For 9 point defects in crystals that contain nickel, the density of states near the Fermi level and change in volume per atom were obtained from PBEsol calculations carried out with the unnamed code, and the results are collected in the following table.

| crystal | crystal structure | defect | DOS within 0.4 eV of the Fermi level (states/eV per atom) | change in volume (%) |
|---|---|---|---|---|
| Ni8Si7Ge | Cm | 6.25% Ag | 0.296 | 2.29 |
| Ni3Cu3Sb2 | P-4m2 | 12.5% Si | 0.538 | -1.92 |
| MnFe2Ni5Pd4 | Pmm2 | 10% Co | 0.842 | -0.08 |
| TaNi5 | F-43m | Cu-doped, cell of 24 atoms | 0.803 | 0.41 |
| Ni4PdPt2 | R3m | 25% Al | 1.248 | 2.84 |
| NiCuPdSn | Pmmm | 25% Ag | 0.460 | 1.28 |
| NiMoP | P-62m | 11.1% As | 0.662 | 1.11 |
| Ni2CuAu3Sn2 | Amm2 | Co-doped, cell of 32 atoms | 0.568 | -0.49 |
| FeNiPt2 | P4/mmm | 25% Co | 1.045 | -0.59 |

At the upper end of the range of densities of states near the Fermi level stands Ni4PdPt2 with 25% Al with 1.248 states/eV per atom, and at the lower end Ni8Si7Ge with 6.25% Ag with 0.296 states/eV per atom. Within this set, the change in volume per atom does not follow the density of states near the Fermi level in any recognizable way. Those 3 crystals in the table that contain copper average 0.522 states/eV per atom in density of states near the Fermi level, while the others average 0.816 states/eV per atom.